### Computed maximum atomic spin moment and density in crystals of two elements

We calculated the maximum atomic spin moment and density of 6 crystals of two elements with optB86b-vdW in VASP 6.6.1 and give the results in the table.

```
crystal             max. spin moment of an atom (μB)  density (g/cm³)
FePt3 (Cu3Au type)                               3.2            18.13
MnFe (CsCl type)                                 1.6             8.49
Mn3Al (I4/mmm)                                   2.5             6.58
MgCo (WC type)                                   1.3             4.92
CrN (rock salt)                                  2.2             6.30
MnCo (CsCl type)                                 2.7             8.38
```

Crystals with a higher density mostly have a larger maximum atomic spin moment as well, though not in every case. This does not hold for MnFe against Mn3Al. With 8.49 g/cm³ its density is higher than the 6.58 g/cm³ of Mn3Al, but its maximum atomic spin moment is smaller: 1.6 μB compared with 2.5 μB. The density is highest for FePt3 (18.13 g/cm³) and lowest for MgCo (4.92 g/cm³). For MnFe the density is 8.49 g/cm³ and the maximum atomic spin moment 1.6 μB. For MnCo the density is about the same, 8.38 g/cm³, but the maximum atomic spin moment is 2.7 μB.